**Values of volume per atom and lattice parameter c for crystals of the WC type**

Here 11 crystals of the WC type are listed with volume per atom and lattice parameter c. These values were calculated in Quantum ESPRESSO 7.5 with LDA.

```
crystal  volume per atom (Å³)   c (Å)
NiCu                    10.38  4.0470
BeAl                    12.28  3.9229
AlRu                    13.43  3.8410
RuSi                    12.86  3.5723
CdSe                    22.08  3.4354
NbS                     14.92  3.2658
WC                      10.10  2.8106
VN                       8.17  2.6027
AlN                      8.64  2.5505
SiC                      8.76  2.5462
BN                       5.69  2.2080
```

The volume per atom ranges from 5.69 Å³ for BN to 22.08 Å³ for CdSe. The lattice parameter c and the volume per atom tend to rise together in this table. The tendency fails for NiCu and CdSe. The lattice parameter c is 4.0470 Å for NiCu and 3.4354 Å for CdSe. The volume per atom is 10.38 Å³ for NiCu and 22.08 Å³ for CdSe, so that of NiCu is smaller. The comparison of BeAl with NbS gives one more exception. The lattice parameter c is 3.9229 Å for BeAl and 3.2658 Å for NbS, so BeAl has the larger value. The volume per atom is 12.28 Å³ for BeAl and 14.92 Å³ for NbS, which makes it smaller for BeAl. Crystals that contain nitrogen number 3. Their volume per atom averages 7.50 Å³. The rest average 13.10 Å³.